**Table of density and mean nearest-neighbour distance for crystals that contain fluorine**

For 14 crystals that contain fluorine I calculated the density and mean nearest-neighbour distance with CHGNet 0.3.0, running the calculations in the chgnet package. The table lists the results. The column with the mean atomic mass comes from the formulas, not from the calculations.

| crystal | structure | density (g/cm³) | mean atomic mass (u) | mean nearest-neighbour distance (Å) |
|---|---|---|---|---|
| BaMnSbF | P4/nmm | 5.3 | 83.3 | 2.77 |
| RbHgF3 | cubic perovskite | 5.8 | 68.6 | 2.50 |
| Cs2RbInF6 | Fm-3m | 4.3 | 58.0 | 2.43 |
| MnIn2F4 | I4/mmm | 4.8 | 51.5 | 2.21 |
| PdF2 | rutile | 5.8 | 48.1 | 2.03 |
| BaZnF4 | Cmc2_1 | 4.9 | 46.5 | 2.15 |
| MgBrF | P6_3/mmc | 2.9 | 41.1 | 2.16 |
| MgCdF4 | P4/mmm | 4.8 | 35.5 | 2.25 |
| MnZnF4 | P4/mmm | 4.7 | 32.7 | 2.23 |
| CrCuF4 | Cmmm | 4.2 | 31.9 | 2.00 |
| LiCr2InF8 | I422 | 4.2 | 31.5 | 2.07 |
| MnNF | Pmn2_1 | 4.6 | 29.3 | 1.93 |
| Al2GeO4F2 | Pnma | 4.0 | 25.4 | 1.80 |
| Li2MnF6 | P-31c | 3.1 | 20.3 | 1.90 |

On the whole, a higher mean atomic mass goes with a higher density in this table. This does not hold for MgBrF and MnNF: MgBrF has the higher mean atomic mass of the two, 41.1 u against 29.3 u, and still the lower density, 2.9 g/cm³ against 4.6 g/cm³. Although its atoms are heavier, MgBrF is less dense than MnNF. Its volume per atom is 23.21 Å³, compared with 10.48 Å³ for MnNF. Density is the mean atomic mass over the volume per atom, so the larger volume accounts for the difference. Calculations of this kind do not show whether all of these crystals can be made, and some of them exist only on paper.